## Calculated maximum zone-centre phonon frequency without LO shift, volume per atom and formation energy for crystals that contain gallium

Take 16 crystals that contain gallium. Their maximum zone-centre phonon frequency without LO shift, volume per atom and formation energy were worked out with PBEsol in VASP, and that is what the table shows. The mean atomic mass column is different from the others, since it comes straight from the formula rather than from any calculation.

```
crystal                max. phonon at Γ, no LO shift (cm⁻¹)  volume per atom (Å³)  mean atomic mass (u)  formation energy (eV/atom)
Na3GaO3 (C2/m)                                        670.7                  13.6                    27                     −1.6664
Al3GaP4 (P-43m)                                       433.6                  20.4                    34                     −0.5296
Al2GaAsN2 (P3m1)                                      622.0                  13.7                    38                     −0.6689
AlGa5N6 (R3)                                          686.4                  11.2                    38                     −0.7733
YScGa2N4 (P4mm)                                       767.6                  11.4                    41                     −1.0034
AlGa2As2N (P3m1)                                      549.4                  18.3                    55                     −0.2677
AlGa2In2P5 (Cm)                                       425.4                  22.1                    55                     −0.3439
GaCuSeS (Cc)                                          335.2                  19.8                    61                     −0.5344
Ga2Ni (P-3m1)                                         246.6                  13.8                    66                     −0.1922
AlGa2In2As5 (I-4m2)                                   358.8                  24.9                    77                     −0.2731
GaInSbN (R3m)                                         535.3                  21.4                    80                      0.1006
ScTaAlGa (Pmm2)                                       315.7                  17.1                    81                     −0.3370
GaInAu2S4 (I-42m)                                     325.7                  22.1                    88                     −0.3157
SrGaSn (P6_3/mmc)                                     196.9                  27.5                    92                     −0.5863
Al2GaBi2P (Imm2)                                      411.6                  27.5                    95                     −0.0433
GaCuPt (half-Heusler)                                 237.1                  15.5                   109                     −0.1036
```

YScGa2N4 comes out with the highest maximum zone-centre phonon frequency without LO shift in the table, 767.6 cm⁻¹, while SrGaSn has the lowest, 196.9 cm⁻¹. On the whole, the higher the maximum zone-centre phonon frequency without LO shift, the lower the mean atomic mass, as a rule rather than without fail.

The tendency does not hold for every pair. Al2GaBi2P has the higher maximum zone-centre phonon frequency without LO shift (411.6 cm⁻¹ against 246.6 cm⁻¹ for Ga2Ni), yet its mean atomic mass of 95 u is higher than that of Ga2Ni, at 66 u. The mean maximum zone-centre phonon frequency without LO shift is 632.1 cm⁻¹ for the 5 crystals that contain nitrogen and 359.8 cm⁻¹ for all the rest.